Listed below are the volume per atom, shear modulus and minimum direct gap of 16 crystals that contain selenium. All values were calculated at the r2SCAN level, with VASP 6.6.1 used throughout.

```
crystal              volume per atom (Å³)  shear modulus (GPa)  minimum direct gap (eV)
BeSe (NiAs type)                     14.8                   20                      3.0
Be4CdSe3S2 (I-4m2)                   18.0                   43                      2.7
OsSe2 (Pnnm)                         18.6                  102                      0.8
In4SeC2S (I-4)                       21.4                   38                      0.8
AlCuSe2 (I-42d)                      21.6                   31                      1.5
MgCdSe2 (P-3m1)                      21.9                   23                      1.4
Al3CuAs2Se2 (P-4m2)                  22.2                   38                      1.4
Al2AgAsSe2 (I-4m2)                   24.1                   24                      1.4
GaAgSe2 (P-4m2)                      24.8                   18                      0.3
Mg2HgSeS2 (P3m1)                     24.8                   18                      1.1
AlCdAsSe (R3m)                       25.4                   28                      1.6
MgSe (wurtzite)                      26.2                   18                      3.3
GaAgHg2Se3S (Cm)                     26.3                   16                      0.2
CdPb2Se3 (P-3m1)                     27.2                   23                      0.9
Cd3Se2S (I-4m2)                      27.7                   16                      1.1
Cd4TeSeS2 (Amm2)                     28.6                   16                      0.8
```

Crystals with a larger volume per atom tend to have a lower shear modulus. Not every pair fits. For Al3CuAs2Se2 the volume per atom is 22.2 Å³ and the shear modulus is 38 GPa. For BeSe they are 14.8 Å³ and 20 GPa. The shear modulus of Al3CuAs2Se2 is higher, although its volume per atom is larger.